Here are the shear modulus and formation energy for 10 crystals of three elements. All values were calculated with MACE-MPA-0, using MACE.

| crystal | structure | shear modulus (GPa) | formation energy (eV/atom) |
|---|---|---|---|
| Fe2CoRh | Cmcm | 83.2 | −0.030 |
| Ti5SnN8 | R-3m | 78.0 | −1.055 |
| Ti7CoSi8 | Pm | 77.7 | −0.674 |
| AlCoCu | I4mm | 64.2 | −0.211 |
| NiPd3Ge4 | Cc | 40.0 | −0.398 |
| PdPt5Ge3 | Amm2 | 32.3 | −0.398 |
| CaMg4Sc | F-43m | 23.2 | −0.014 |
| Al2BiAs | P-4m2 | 20.4 | −0.131 |
| Ag2Hg4Pd3 | Fmm2 | 20.0 | −0.064 |
| Sn9Pb3O16 | C222 | 15.0 | −1.362 |

Knowing the formation energy of one of these crystals doesn't tell you much about its shear modulus. The lowest shear modulus belongs to Sn9Pb3O16, at 15.0 GPa. The highest belongs to Fe2CoRh, at 83.2 GPa.